Overview of minimum direct gap and volume per atom for crystals of space group P4/mmm

Below are 13 crystals of space group P4/mmm with their minimum direct gap and volume per atom. All values were calculated with PBEsol+U in the unnamed plane-wave code.

| crystal | minimum direct gap (eV) | volume per atom (Å³) |
|---|---|---|
| KLaZr2O6 | 3.192 | 13.90 |
| Sr2TiSnO6 | 2.750 | 12.62 |
| Ba2ZrHfO6 | 3.425 | 14.49 |
| TiSnPb2O6 | 2.221 | 12.82 |
| Ba2TiPbO6 | 0.479 | 14.11 |
| KLaTi2O6 | 2.439 | 11.84 |
| Ba2ZrTiO6 | 2.382 | 13.63 |
| Ca2TiSnO6 | 2.901 | 12.22 |
| HfTiO4 | 1.919 | 9.98 |
| Ba2TiSnO6 | 2.351 | 13.30 |
| KLaSn2O6 | 2.048 | 13.36 |
| Ba2ZrSnO6 | 2.644 | 14.31 |
| Ba2HfTiO6 | 2.316 | 13.51 |

Ba2ZrHfO6 has the largest minimum direct gap in the table, at 3.425 eV, and Ba2TiPbO6 the smallest, at 0.479 eV. As far as this table goes, knowing the volume per atom of a crystal tells you little about its minimum direct gap. In Ca2TiSnO6 2.901 eV, Sr2TiSnO6 2.750 eV, Ba2TiSnO6 2.351 eV, where only one element moves down its group, the minimum direct gap goes down steadily. The 4 crystals that contain zirconium have a mean minimum direct gap of 2.911 eV, compared with 2.158 eV for the rest.